**Results for crystals that contain cobalt: formation energy and mean nearest-neighbour distance**

Below are formation energy and mean nearest-neighbour distance of 12 crystals that contain cobalt. All values come from PBEsol calculations run in VASP 6.6.1.

```
crystal	structure	formation energy (eV/atom)	mean nearest-neighbour distance (Å)
La2TiCoO6	Fm-3m	-2.91	2.08
TiCo4Ni3Si4	Pm	-0.56	2.31
Co3Ru2Si10	I4/mmm	-0.48	2.31
CoPdMo2Si2	R-3m	0.26	2.41
MnFeCoNi9	Amm2	-0.05	2.44
CoIrGe	P6_3/mmc	-0.14	2.45
Ta2NbCo9	R3m	-0.26	2.46
Al3CoNiRu	P-3m1	-0.66	2.47
LaCo2Ge2	I4/mmm	-0.64	2.49
SrMnCoAs2	I-4m2	-0.61	2.50
CoW3Si8	Immm	-0.35	2.54
ZrCo6Si2Pb4	P-6m2	0.09	2.58
```

CoPdMo2Si2 has the highest formation energy (0.26 eV/atom), La2TiCoO6 the lowest (−2.91 eV/atom). Across these entries the formation energy and the mean nearest-neighbour distance vary without a clear pattern between them.